**Data for crystals of space group P4/mmm: calculated Fermi velocity and density of states near the Fermi level**

Listed here are 8 crystals of space group P4/mmm with their Fermi velocity and density of states near the Fermi level. These are calculated values, obtained with PBEsol in GPAW 26.7.0, not measurements. Before these calculations, the structures had been relaxed with another method, PBE. The mean atomic mass is not a result of the calculations. It follows directly from the chemical formula.

```
crystal  mean Fermi velocity (×10⁵ m/s)  mean atomic mass (u)  DOS within 0.2 eV of the Fermi level (states/eV per atom)
TiTaCo2                             2.7                  86.7                                                      0.864
NbVSiC                              4.3                  46.0                                                      0.664
Mn2CoPd                             3.3                  68.8                                                      0.530
NiSnPF                              2.3                  56.8                                                      1.090
ZnNi                                6.9                  62.0                                                      0.316
Ti2AlCo                             1.8                  45.4                                                      1.211
MgZnTe2                             3.9                  86.2                                                      0.357
TiRh                                3.5                  75.4                                                      1.253
```

The highest Fermi velocity in the table belongs to ZnNi (6.9 ×10⁵ m/s). The lowest Fermi velocity belongs to Ti2AlCo (1.8 ×10⁵ m/s). The Fermi velocity and the density of states near the Fermi level tend to run in opposite directions here. Where the Fermi velocity is higher, the density of states near the Fermi level is mostly lower. Compare TiRh with TiTaCo2: the Fermi velocity of TiRh is higher (3.5 ×10⁵ m/s against 2.7 ×10⁵ m/s), while its density of states near the Fermi level is higher (1.253 states/eV per atom against 0.864 states/eV per atom). This runs against the tendency. The 3 crystals that contain cobalt have a mean Fermi velocity of 2.6 ×10⁵ m/s. For the others the mean is 4.2 ×10⁵ m/s.